**Calculated distance to the site's neighbours and change in volume per atom of point defects in crystals that contain tin**

This table holds 15 point defects in crystals that contain tin. The distance to the site's neighbours and change in volume per atom shown for each were calculated with SevenNet-0 in SevenNet.

| crystal | crystal structure | defect | mean distance to neighbours (Å) | change in volume (%) |
|---|---|---|---|---|
| Si6SnC7 | R3m | 14.3% B | 2.041 | 3.59 |
| HfSiGeSnO8 | Imm2 | Bi-doped, cell of 48 atoms | 2.227 | 1.82 |
| GeSn3O8 | Pmmm | N-doped, cell of 24 atoms | 2.093 | 1.11 |
| GeSn4Te5 | I4 | Pb-doped, cell of 40 atoms | 3.222 | 0.97 |
| MgCdSn2O6 | R3 | In-doped, cell of 40 atoms | 2.210 | 0.78 |
| Si3Ge4Sn | R3m | Al-doped, cell of 32 atoms | 2.490 | 0.67 |
| Co2AuSn | Pmmm | 12.5% In, +1% biaxial strain in the (100) plane | 2.757 | 0.61 |
| SnO2 | Pa-3 | Ta-doped, cell of 24 atoms | 2.034 | 0.45 |
| Si4GeSn | P3m1 | 4.17% P | 2.489 | −0.15 |
| Sr2TiSnO6 | I4/m | V-doped, cell of 40 atoms | 1.966 | −0.24 |
| Rh6Sn5B2 | P-62m | O-doped, cell of 26 atoms | 2.256 | −0.40 |
| Si3GeSnC3 | P3m1 | Ga-doped, cell of 32 atoms | 2.410 | −0.67 |
| Si6GeSn | P-42m | Ga-doped, cell of 32 atoms | 2.431 | −0.99 |
| Sn3N4 | P6_3/m | Ga-doped, cell of 28 atoms | 1.957 | −1.46 |
| Si2Sn | Cm | 25% C | 2.116 | −15.04 |

The change in volume per atom ranges from −15.04 % for Si2Sn with 25% C up to 3.59 % for Si6SnC7 with 14.3% B. In this table, change in volume per atom and distance to the site's neighbours are not related in any clear way.